**Gallium-doped crystals: change in volume per atom, distance to the site's neighbours and maximum atomic spin moment**

This table gives calculated values of the change in volume per atom, distance to the site's neighbours and maximum atomic spin moment for 10 gallium-doped crystals, obtained with PBE in the unnamed plane-wave code.

| crystal | crystal structure | defect | change in volume (%) | mean distance to neighbours (Å) | max. spin moment of an atom (μB) |
|---|---|---|---|---|---|
| SiO2 | C2 | Ga-doped, cell of 24 atoms | 2.6 | 1.843 | 0.2 |
| MgHfSi2O7 | C2 | Ga-doped, cell of 33 atoms | 1.8 | 1.864 | 0.1 |
| ZrHfGe2O8 | I-4 | Ga-doped, cell of 24 atoms | 0.9 | 1.879 | 0.1 |
| VCr2AlO6 | R3 | Ga-doped, cell of 40 atoms | 0.9 | 2.016 | 2.4 |
| MgBe3O4 | I-42m | Ga-doped, cell of 64 atoms | 0.8 | 2.001 | 0.1 |
| CoNi3O4 | Cmmm | Ga-doped, cell of 32 atoms | 0.6 | 2.026 | 2.5 |
| FeCoPd2 | Pmmm | Ga-doped, cell of 32 atoms | 0.4 | 2.719 | 3.1 |
| CdSnF6 | R-3 | Ga-doped, +3% biaxial strain in the (0001) plane, cell of 32 atoms | -1.2 | 1.921 | 0.1 |
| SnO2 | Pbcn | Ga-doped, cell of 24 atoms | -1.5 | 2.035 | 0.3 |
| Mg2SnO4 | Imma | Ga-doped, cell of 28 atoms | -1.9 | 2.046 | 0.2 |

Sorted by maximum atomic spin moment, the crystals fall roughly into the same order by distance to the site's neighbours. A larger maximum atomic spin moment usually comes with a larger distance to the site's neighbours. Compare Ga-doped SiO2 (maximum atomic spin moment 0.2 μB, distance to the site's neighbours 1.843 Å) with Ga-doped MgBe3O4 (maximum atomic spin moment 0.1 μB, distance to the site's neighbours 2.001 Å). The maximum atomic spin moment is larger for Ga-doped SiO2, but the distance to the site's neighbours is smaller, contrary to the tendency. A further case is given by Ga-doped VCr2AlO6, whose maximum atomic spin moment is 2.4 μB and thus larger than that of Ga-doped Mg2SnO4 (0.2 μB). Its distance to the site's neighbours, however, is smaller: 2.016 Å for Ga-doped VCr2AlO6 against 2.046 Å for Ga-doped Mg2SnO4.